### Calculated Young's modulus, density and bulk modulus of crystals of three elements

The table below lists the Young's modulus, density and bulk modulus of 19 crystals of three elements, which I calculated with PET-OMat-S in UPET 0.3.1.

```
crystal            Young's modulus (GPa)  density (g/cm³)  bulk modulus (GPa)
Si3GePb2 (P-6m2)                      54            5.690                47.5
NaMnAs (P4/nmm)                       67            4.544                39.3
Bi2SeO2 (I4/mmm)                      67            9.216                73.1
Ga2CoCu (Heusler)                     81            8.498               133.7
InNi4Sb (P-6m2)                       87            9.331               144.2
MgCoO2 (Pmn2_1)                      100            3.902               123.5
Si5Ge10Sn (Imm2)                     108            4.376                61.7
V2GeSn (Pmmm)                        133            7.443               123.2
PdMoGe2 (P2_1)                       140            9.183               143.6
Mn2NiSn (Ama2)                       155            8.458                66.5
YNiIr (Pma2)                         163           11.235               151.0
LuZrPt4 (F-43m)                      181           16.059               184.6
CoPt3Si4 (Cmc2_1)                    199           10.875               178.1
Zr3CN (R-3)                          242            6.645               176.9
NiIrRu2 (P-6m2)                      334           14.054               275.7
TaAlFe2 (Heusler)                    349           10.324               220.7
Si6SnC7 (R3m)                        353            3.907               186.2
AlWN2 (Cm)                           381           10.252               281.0
Hf2VC3 (P2_1/m)                      415           10.829               244.5
```

If we sort the table by Young's modulus, Si3GePb2 comes at one end with 54 GPa and Hf2VC3 at the other with 415 GPa. Broadly, I see bulk modulus and Young's modulus rising and falling together here, in the sense that a higher bulk modulus tends to come with a higher Young's modulus. I would point to InNi4Sb and Mn2NiSn as a case that goes against this. Although InNi4Sb has the higher bulk modulus (144.2 GPa, compared with 66.5 GPa), its Young's modulus (87 GPa) is lower than that of Mn2NiSn (155 GPa). Ga2CoCu and Si5Ge10Sn break the tendency too. I get a higher bulk modulus for Ga2CoCu (133.7 GPa, compared with 61.7 GPa for Si5Ge10Sn), but the Young's modulus of Ga2CoCu is lower, at 81 GPa compared with 108 GPa.